# Calculated band gap and effective hole mass of crystals that contain indium

Listed below are the band gap and effective hole mass of 10 crystals that contain indium, as calculated with LDA in SIESTA. All structures were first relaxed with r2SCAN, and these relaxed structures were used here.

| crystal | band gap (eV) | hole mass (mₑ) |
|---|---|---|
| GaIn4P5 (Imm2) | 0.63 | 0.128 |
| Al3InCu2Au2Te8 (C2) | 0.48 | 0.141 |
| Ga3InP4 (P-4m2) | 1.26 | 0.182 |
| Y2ScInN4 (Cccm) | 0.67 | 0.392 |
| YSc2AlInN5 (Imm2) | 0.64 | 0.420 |
| Y3AlInN5 (Imm2) | 0.77 | 0.454 |
| ScInO3 (R32) | 2.80 | 1.413 |
| Y2GaIn3N6 (Cm) | 0.94 | 1.482 |
| Sc3InO6 (Cm) | 3.36 | 2.518 |
| Sc2AlInO6 (Cm) | 3.37 | 2.916 |

Of all entries, Sc2AlInO6 has the largest effective hole mass (2.916 mₑ) and GaIn4P5 the smallest (0.128 mₑ). Sorting by band gap brings out a trend: the effective hole mass is mostly larger where the band gap is larger, even if not in every case. For Ga3InP4 and YSc2AlInN5 the tendency is reversed: band gap 1.26 eV against 0.64 eV, effective hole mass 0.182 mₑ against 0.420 mₑ, so Ga3InP4 has the larger band gap but the smaller effective hole mass. The 3 crystals that contain oxygen have a mean effective hole mass of 2.282 mₑ. For the others, the mean is 0.457 mₑ.